Distance to the site's neighbours, change in volume per atom and density of states near the Fermi level of point defects in crystals that contain nitrogen

For 7 point defects in crystals that contain nitrogen, I ran PBE calculations in SIESTA and collected the distance to the site's neighbours, change in volume per atom and density of states near the Fermi level in the table below.

| crystal | crystal structure | defect | mean distance to neighbours (Å) | change in volume (%) | DOS within 0.4 eV of the Fermi level (states/eV per atom) |
|---|---|---|---|---|---|
| Hf4N3 | I4/mmm | 16.7% P | 2.47 | 7.9 | 0.472 |
| NaScI2N2 | P4/mbm | 25% S | 2.65 | -6.5 | 0.406 |
| Nb2N | P-31m | 11.1% B | 2.22 | 1.2 | 0.400 |
| Ca2N | R-3m | 14.3% C | 2.48 | 2.4 | 0.352 |
| Cu2NF | P-4m2 | 12.5% C | 1.90 | -0.4 | 0.350 |
| AlGa5P2N4 | P3m1 | 8.33% O | 2.14 | 1.5 | 0.088 |
| Ga3PN2 | P6_3mc | 8.33% C | 2.02 | -0.2 | 0.070 |

NaScI2N2 with 25% S sits at the low end with a change in volume per atom of -6.5 %, and Hf4N3 with 16.7% P at the high end with 7.9 %. There is no clear trend between the change in volume per atom and the density of states near the Fermi level here.